### A table of crystals that contain indium with minimum optical phonon frequency, elastic constant C12 and Young's modulus

This table lists 17 crystals that contain indium. For each one it gives the minimum optical phonon frequency, elastic constant C12 and Young's modulus. All values were calculated with GFN1-xTB in tblite 0.8.0.

```
crystal	structure	min. optical phonon at Γ (cm⁻¹)	C12 (GPa)	Young's modulus (GPa)
In5As4P	I-4	40.0	44.54	43.4
In4AsN3	P-43m	47.5	58.35	43.9
In6As3P2N	P31m	29.8	46.93	48.9
Al2In3As3P2	R3m	17.1	51.00	52.1
AlIn6As3P4	R3m	14.3	46.72	52.9
Ga2In5As3P4	R3m	13.1	46.33	55.7
In5AsP4	R3m	26.1	49.74	60.9
Ga2InAs3	P3m1	26.4	42.07	62.2
Ga5InSbAs5	P3m1	23.5	44.45	65.1
In6P5N	P31m	48.0	51.62	66.4
Al3In3AsP5	P3m1	27.5	49.46	70.0
Ga5InAs3P3	P3m1	29.9	47.97	72.7
Al2In3P5	R3m	34.7	50.02	74.1
Al2In3P5	I-4m2	48.5	41.06	74.1
Al3GaIn3P7	R3m	31.9	50.67	77.1
Ga2In3P5	R3m	37.1	47.51	79.9
Al3GaInP5	R3m	44.7	46.50	88.4
```

Which crystal has the highest elastic constant C12? That's In4AsN3, at 58.35 GPa. The lowest belongs to Al2In3P5 (I-4m2), at 41.06 GPa. In this set of crystals, the minimum optical phonon frequency and the elastic constant C12 don't show a clear connection.